**Ionisation energy, band gap and electron affinity of films with (001) faces that contain oxygen**

The table lists the ionisation energy, band gap and electron affinity of 6 films with (001) faces that contain oxygen, all calculated with PBE in GPAW. No relaxation was performed at this stage. The structures had already been relaxed with LDA.

| crystal | crystal structure | film | ionisation energy (eV) | band gap (eV) | electron affinity (eV) |
|---|---|---|---|---|---|
| SiO2(001) | P4_12_12 | 10.3 Å | 7.89 | 3.9 | 4.01 |
| MgO(001) | rock salt | 12.5 Å | 5.15 | 3.8 | 1.40 |
| ZrHfO4(001) | P2_1/c | 10.7 Å | 6.50 | 3.6 | 2.86 |
| Ta2O5(001) | C2/m | 13.8 Å | 6.37 | 2.2 | 4.18 |
| ZnSnO3(001) | C2/m | 11.6 Å | 7.70 | 1.7 | 6.00 |
| TiO2(001) | P4_2/mnm | 7.3 Å | 5.60 | 1.6 | 4.05 |

- Of the crystals in the table, SiO2(001) has the largest band gap, at 3.9 eV, and TiO2(001) the smallest, at 1.6 eV.
- The electron affinity and the band gap broadly run against each other: crystals whose electron affinity is larger mostly have a smaller band gap.
- A departure from this is found for SiO2(001) and MgO(001). Although the electron affinity of SiO2(001) is larger (4.01 eV versus 1.40 eV), its band gap is larger (3.9 eV versus 3.8 eV).
- For SiO2(001) and TiO2(001) the electron affinity is nearly equal (4.01 eV, 4.05 eV), while the band gap differs markedly (3.9 eV, 1.6 eV).